What follows is a table of 9 crystals of the WC type together with their lattice parameter a and Fermi velocity, each value calculated with rVV10 in VASP.

| crystal | a (Å) | mean Fermi velocity (×10⁵ m/s) |
|---|---|---|
| FePt | 2.759 | 3.560 |
| WP | 3.274 | 6.326 |
| TiV | 2.793 | 2.378 |
| VMn | 2.573 | 2.565 |
| BN | 2.497 | 8.446 |
| FePd | 2.743 | 3.182 |
| HfV | 3.095 | 2.250 |
| FeNi | 2.524 | 3.136 |
| VAl | 2.759 | 3.571 |

- Of the crystals in the table, WP has the largest lattice parameter a, at 3.274 Å, and BN the smallest lattice parameter a, at 2.497 Å.
- In this table, Fermi velocity and lattice parameter a show no clear relation to each other.
- The lattice parameter a grows steadily through the series FeNi 2.524 Å, FePd 2.743 Å, FePt 2.759 Å, where one element is replaced by the next one down its group.